### Calculated maximum gap near the Fermi level and maximum atomic spin moment for point defects in crystals that contain aluminium

The table below lists maximum gap near the Fermi level and maximum atomic spin moment for 16 point defects in crystals that contain aluminium. All values were calculated with LDA in GPAW 26.7.0. The crystal structures were relaxed beforehand with PBE.

```
crystal	crystal structure	defect	max. gap near the Fermi level (eV)	max. spin moment of an atom (μB)
AlF3	ReO3 type	F vacancy, cell of 31 atoms	4.931	0.098
AlGaO3	R32	Al vacancy, cell of 39 atoms	3.489	0.232
MgAl2O4	R3m	N-doped, cell of 28 atoms	3.214	0.254
Al3GaO6	R3	Ge-doped, cell of 40 atoms	3.075	0.242
Al5GaN6	P31m	5.56% C	3.003	0.174
AlTlF4	I4/mcm	Ge-doped, cell of 24 atoms	2.396	0.292
AlBN2	P-4m2	Pb-doped, cell of 32 atoms	2.178	0.129
AlInO3	R3c	F interstitial, cell of 41 atoms	2.097	0.126
AlN	–	Al vacancy, sheet, cell of 31 atoms	1.970	0.309
AlGa2InO6	R3	Cd-doped, cell of 40 atoms	1.732	0.091
AlGa2N3	P6_3mc	Ga vacancy (site 2 of 2), cell of 35 atoms	1.666	0.270
AlGaIn2O6	P-6m2	In vacancy, cell of 29 atoms	1.630	0.214
Al2Ga3AsP4	Imm2	Ga vacancy (next to 1 As and 3 P), cell of 29 atoms	0.983	0.116
Al5As4P	R3m	Al vacancy (site 3 of 5), cell of 29 atoms	0.756	0.091
AlInCdO4	R3m	Ag-doped, cell of 28 atoms	0.476	0.307
Al5BP6	Cm	H interstitial, cell of 37 atoms	0.445	0.236
```

The maximum atomic spin moment does not follow the maximum gap near the Fermi level in any clear way in this set.